### How point defects in crystals that contain magnesium compare in defect formation energy and maximum shift of a host atom

For 9 point defects in crystals that contain magnesium, the defect formation energy and maximum shift of a host atom were calculated with MACE-MPA-0+D3(BJ) in MACE, and the table gathers the results.

```
crystal    crystal structure                                             defect  defect formation energy (eV)  max. shift of a host atom (Å)
MgZn2Te3                P3m1                   O interstitial, cell of 25 atoms                         −1.76                          1.286
Mg3H4O5                P-3m1          H vacancy (site 1 of 2), cell of 47 atoms                          2.19                          0.542
Mg2AsI                  P3m1                  Mg interstitial, cell of 37 atoms                          1.03                          0.312
Mg4SiGeO8               P3m1  Ge-on-Mg antisite (site 1 of 2), cell of 28 atoms                          5.30                          0.254
MgAlInO4                Imma                Al-on-In antisite, cell of 28 atoms                         −3.89                          0.203
Mg5ZnO6                 Cmmm         Mg vacancy (site 2 of 3), cell of 23 atoms                          7.68                          0.125
MgCdF4                P4/mmm                Cd-on-Mg antisite, cell of 24 atoms                          3.73                          0.122
Mg2Ge           antifluorite                  Ge interstitial, cell of 25 atoms                          2.32                          0.060
MgNb2S4                 Pnnm                   H interstitial, cell of 29 atoms                         −0.31                          0.039
```

No other crystal in the table reaches the maximum shift of a host atom of the O interstitial in MgZn2Te3, 1.286 Å, and none falls below that of the H interstitial in MgNb2S4, 0.039 Å. No clear link between defect formation energy and maximum shift of a host atom emerges from these rows.